The table gives the density of states near the Fermi level and maximum atomic spin moment calculated for 6 point defects in crystals that contain oxygen. The calculations were performed with SIESTA at the PW91 level. All calculations were performed on geometries previously relaxed with PBEsol.

```
crystal	crystal structure	defect	DOS within 0.4 eV of the Fermi level (states/eV per atom)	max. spin moment of an atom (μB)
NaCdO2	R-3m	14.3% Mn	0.526	2.03
Fe3Co3O8	R-3m	Fe-on-Co antisite (6-fold site), cell of 28 atoms	0.699	2.30
CrO2	P4_2/mnm	O interstitial, cell of 25 atoms	0.295	2.15
MnCrO4	Cmmm	Mn vacancy, cell of 23 atoms	0.343	2.48
Fe2CuO4	spinel	Na-doped, cell of 28 atoms	0.745	1.39
Li3FeCo2O6	C2/m	O vacancy (next to 1 Co, 2 Fe and 3 Li), cell of 35 atoms	0.245	3.93
```

- On the whole, crystals with a higher density of states near the Fermi level are found to have a smaller maximum atomic spin moment.
- Contrary to this tendency, the Fe-on-Co antisite in Fe3Co3O8 has a higher density of states near the Fermi level than NaCdO2 with 14.3% Mn (0.699 states/eV per atom against 0.526 states/eV per atom), while its maximum atomic spin moment is larger (2.30 μB against 2.03 μB).
- The smallest maximum atomic spin moment is obtained for Na-doped Fe2CuO4, with 1.39 μB, and the largest for the O vacancy in Li3FeCo2O6, with 3.93 μB.